# Density of states near the Fermi level and mean nearest-neighbour distance calculated for films that contain molybdenum

For 16 films that contain molybdenum, the density of states near the Fermi level and mean nearest-neighbour distance are given in the following table. The values were obtained from calculations with r2SCAN in the unnamed code.

| crystal | crystal structure | film | DOS within 0.2 eV of the Fermi level (states/eV per atom) | mean nearest-neighbour distance (Å) |
|---|---|---|---|---|
| Ni4Mo(101) | I4/m | 8.9 Å | 0.991 | 2.43 |
| RuW2Mo(001) | – | 9 Å, Ru at the surface | 0.995 | 2.61 |
| VMoN2(10-10) | P-3m1 | 9.6 Å | 0.477 | 2.03 |
| MoAs2(010) | C2/m | 8.2 Å | 0.558 | 2.54 |
| Ti3MoSi2C6(100) | C2 | 4.8 Å | 0.269 | 1.86 |
| NbW2Mo4(001) | – | 10 Å, Nb at the surface | 0.755 | 2.65 |
| TaV2MoC4(010) | C2/m | 4.5 Å | 0.646 | 2.05 |
| WMo5(100) | P2/m | 8.1 Å | 0.735 | 2.57 |
| Ag2Mo3(100) | C2/m | 6.8 Å | 0.963 | 2.55 |
| MoN(10-10) | P6_3/mmc | 7.4 Å | 0.573 | 2.11 |
| TaNb4Mo5(110) | P4/mmm | 6.8 Å | 1.113 | 2.74 |
| HfMoN2(11-20) | P-6m2 | 7.4 Å | 0.647 | 2.10 |
| NbW2Mo3(100) | C2/m | 9.5 Å | 0.715 | 2.65 |
| WMoC(001) | P2_12_12 | 12.0 Å | 0.538 | 2.08 |
| HfMoCN(11-20) | P3m1 | 5.9 Å | 0.565 | 2.07 |
| MoGeO2(11-20) | R-3m | 8.4 Å | 0.261 | 2.05 |

As a rule, crystals with a larger mean nearest-neighbour distance are seen to have a higher density of states near the Fermi level as well, although there are exceptions. The trend does not hold everywhere. Compared with Ni4Mo(101), NbW2Mo3(100) has a larger mean nearest-neighbour distance (2.65 Å against 2.43 Å), but its density of states near the Fermi level is lower (0.715 states/eV per atom against 0.991 states/eV per atom). A second case of this kind is given by MoAs2(010) and TaV2MoC4(010). The mean nearest-neighbour distance is 2.54 Å for MoAs2(010) and 2.05 Å for TaV2MoC4(010), so it is larger for MoAs2(010). The density of states near the Fermi level, however, is 0.558 states/eV per atom for MoAs2(010) and 0.646 states/eV per atom for TaV2MoC4(010), which means that it is lower for MoAs2(010).